Net spin moment per atom and mean nearest-neighbour distance in sheets that contain tellurium, calculated values

Calculated data: net spin moment per atom and mean nearest-neighbour distance of 8 sheets that contain tellurium. Method: rev-vdW-DF2. Program: VASP.

| crystal | form | net moment per atom (μB) | mean nearest-neighbour distance (Å) |
|---|---|---|---|
| HfCrTe2S2 | single layer | 0.4 | 2.53 |
| CrGeTe3 | 2 layers | 0.6 | 2.61 |
| MnBi2Te2S2 | single layer | 0.7 | 2.82 |
| MnBi2Te4 | 2 layers | 0.7 | 2.99 |
| MnNiTe2 | 4 layers | 0.8 | 2.56 |
| Fe2TeSe | single layer | 0.9 | 2.43 |
| FeTe | 4 layers | 1.0 | 2.56 |
| Cr2TeSe2 | turned 180°, Te over Cr | 1.2 | 2.58 |

No clear trend connects net spin moment per atom with mean nearest-neighbour distance for these crystals. The largest net spin moment per atom is that of Cr2TeSe2, at 1.2 μB. The smallest net spin moment per atom is that of HfCrTe2S2, at 0.4 μB.